Each row of the table is one of 8 point defects in crystals that contain nitrogen. The distance to the site's neighbours, density of states near the Fermi level and change in volume per atom are given for each. The calculations used r2SCAN and were run in the unnamed plane-wave code.

```
crystal    crystal structure                                           defect  mean distance to neighbours (Å)  DOS within 0.4 eV of the Fermi level (states/eV per atom)  change in volume (%)
Hf2CN                   C2/m                       Cl-doped, cell of 32 atoms                           2.5323                                                        0.2                  2.55
Ti2N                I4_1/amd                       Zr-doped, cell of 30 atoms                           2.1921                                                        0.5                  1.58
ZrN                     Immm  6.25% Hf, +3% biaxial strain in the (110) plane                           2.2718                                                        0.3                 -0.11
TiNb3N4                 Imm2                                             5% C                           2.2056                                                        0.4                  0.33
Ti5C2N3                 C2/m                        O-doped, cell of 30 atoms                           2.2038                                                        0.3                 -0.20
Hf8CN4                  R-3m                        S-doped, cell of 26 atoms                           2.4144                                                        0.4                  2.91
HfTaNb4N6               Amm2                        C-doped, cell of 24 atoms                           2.2150                                                        0.3                  0.39
WN                   WC type                                           3.7% B                           2.1966                                                        0.5                  0.32
```

The distance to the site's neighbours and the density of states near the Fermi level tend to move in opposite directions in this table. A crystal with a larger distance to the site's neighbours will most often have a lower density of states near the Fermi level. A few may break the pattern. The trend does not hold for every pair. Compare S-doped Hf8CN4 with O-doped Ti5C2N3. The distance to the site's neighbours of S-doped Hf8CN4 is 2.4144 Å, that of O-doped Ti5C2N3 is 2.2038 Å. But the density of states near the Fermi level of S-doped Hf8CN4 is higher, at 0.4 states/eV per atom against 0.3 states/eV per atom. For Cl-doped Hf2CN the distance to the site's neighbours is 2.5323 Å. No crystal in the table goes above that. For Zr-doped Ti2N it is 2.1921 Å, and none goes below. The distance to the site's neighbours of O-doped Ti5C2N3 is 2.2038 Å. That of WN with 3.7% B is 2.1966 Å, almost the same. The density of states near the Fermi level values are 0.3 states/eV per atom and 0.5 states/eV per atom. These differ clearly.